The table lists the density and mean nearest-neighbour distance of 11 crystals of space group Fm-3m that contain antimony, calculated with SevenNet-l3i5 in SevenNet 0.13.0. No calculation is required for the mean atomic mass, which is fixed by the formula.

| crystal | density (g/cm³) | mean nearest-neighbour distance (Å) | mean atomic mass (u) |
|---|---|---|---|
| K2TaSbO6 | 6.10 | 2.1700 | 48 |
| K2NbSbO6 | 4.92 | 2.1824 | 39 |
| SbF3 | 6.44 | 2.4646 | 45 |
| K2CuSbCl6 | 2.86 | 2.7479 | 48 |
| Li2AgSbBr6 | 3.45 | 3.0182 | 72 |
| Na2AgSbBr6 | 3.58 | 3.0253 | 76 |
| K2AgSbBr6 | 3.67 | 3.0446 | 79 |
| Rb2AgSbBr6 | 4.06 | 3.0539 | 88 |
| Cs2AgSbBr6 | 4.41 | 3.0684 | 97 |
| Rb3SbBr6 | 3.19 | 3.1540 | 86 |
| Na3Sb | 2.94 | 3.2715 | 48 |

Crystals with a larger mean nearest-neighbour distance tend to have a higher mean atomic mass as well. An exception to this tendency is Na3Sb: its mean nearest-neighbour distance is larger than that of K2AgSbBr6 (3.2715 Å against 3.0446 Å), yet its mean atomic mass is lower (48 u against 79 u). Among the listed crystals, the mean nearest-neighbour distance of Na3Sb is largest and that of K2TaSbO6 is smallest, with 3.2715 Å and 2.1700 Å respectively. A steady rise of the mean nearest-neighbour distance is found along the series Li2AgSbBr6 3.0182 Å, Na2AgSbBr6 3.0253 Å, K2AgSbBr6 3.0446 Å, Rb2AgSbBr6 3.0539 Å, Cs2AgSbBr6 3.0684 Å, in which a single element is replaced by the next one down its group.